**Crystals that contain indium, with calculated transverse speed of sound and shear modulus**

This entry recorded the transverse speed of sound and shear modulus of 8 crystals that contain indium. All values were calculated at the PET-OMat-S level with UPET.

```
crystal       structure  transverse speed of sound (km/s)  shear modulus (GPa)
ScAl3In2N6         P31m                             3.973                73.72
Y2InN3             C2/m                             3.512                80.41
AlIn5SbAs4P          Pm                             2.229                24.95
Al2In3Sb3As2       Imm2                             2.224                24.15
AlIn2Sb3           Imm2                             2.006                20.21
In3Ag5             Amm2                             1.421                18.63
TiInAs2            P3m1                             1.284                 7.90
AlInAuAs3            Cm                             1.179                 8.34
```

The table showed a tendency for crystals of higher shear modulus to have a higher transverse speed of sound. An exception was Y2InN3: its shear modulus of 80.41 GPa was higher than the 73.72 GPa of ScAl3In2N6, yet its transverse speed of sound, 3.512 km/s, was lower than that of ScAl3In2N6, 3.973 km/s. Divided into the 4 crystals that contain arsenic and the remaining ones, the table gave mean values of shear modulus of 16.34 GPa and 48.24 GPa.

Calculations of this kind did not show whether all of these crystals can be made, and some of them exist only on paper.